## Table of distance to the site's neighbours, change in volume per atom and maximum atomic spin moment for cobalt-doped crystals that contain nitrogen

For 6 cobalt-doped crystals that contain nitrogen, we worked out the distance to the site's neighbours, change in volume per atom and maximum atomic spin moment. The method was r2SCAN, and the program was the unnamed code. The table shows the values.

| crystal | crystal structure | defect | mean distance to neighbours (Å) | change in volume (%) | max. spin moment of an atom (μB) |
|---|---|---|---|---|---|
| SiN2 | Pa-3 | Co-doped, cell of 48 atoms | 1.920 | 0.374 | 0.803 |
| NbN | NiAs type | Co-doped, cell of 48 atoms | 2.222 | -0.528 | 2.227 |
| GaN | wurtzite | Co-doped, cell of 36 atoms | 1.948 | -0.042 | 2.744 |
| CuBC4N4 | P-43m | Co-doped, cell of 40 atoms | 1.905 | -0.289 | 1.982 |
| AlN | zinc blende | Co-doped, cell of 54 atoms | 1.941 | 0.264 | 2.718 |
| Si2N2O | Cmc2_1 | Co-doped, cell of 40 atoms | 1.832 | 1.481 | 2.967 |

Co-doped Si2N2O has the largest change in volume per atom in the table, at 1.481 %. Co-doped NbN has the smallest change in volume per atom, at -0.528 %. There is a trend in the table. Crystals with a larger distance to the site's neighbours tend to have a smaller change in volume per atom. Co-doped AlN and Co-doped CuBC4N4 go against this trend. The distance to the site's neighbours of Co-doped AlN is larger (1.941 Å against 1.905 Å). But its change in volume per atom is larger (0.264 % against -0.289 %).